The table lists lattice parameter b, minimum direct gap and lattice parameter a for 8 crystals of space group Pc, calculated with r2SCAN+rVV10 in the unnamed code.

\begin{tabular}{lrrr}
\hline
crystal & b (Å) & minimum direct gap (eV) & a (Å) \\
\hline
ScTaO4 & 5.07 & 3.646 & 5.00 \\
MgZnSi2N4 & 5.24 & 4.582 & 5.00 \\
TaAlO4 & 4.74 & 3.865 & 4.75 \\
LuTaO4 & 5.09 & 4.177 & 5.14 \\
SnPS3 & 7.46 & 2.283 & 6.54 \\
SiPS3 & 7.31 & 1.870 & 6.34 \\
NaLiNb2Br12 & 7.11 & 1.700 & 6.56 \\
GePS3 & 7.44 & 2.411 & 6.40 \\
\hline
\end{tabular}

As a tendency, lattice parameter b is larger in crystals whose lattice parameter a is larger. Compare NaLiNb2Br12 and GePS3: lattice parameter a 6.56 Å against 6.40 Å, lattice parameter b 7.11 Å against 7.44 Å. Here the larger lattice parameter a comes with a lattice parameter b that is smaller. Lattice parameter a increases at every step down the group in the series SiPS3 6.34 Å, GePS3 6.40 Å, SnPS3 6.54 Å.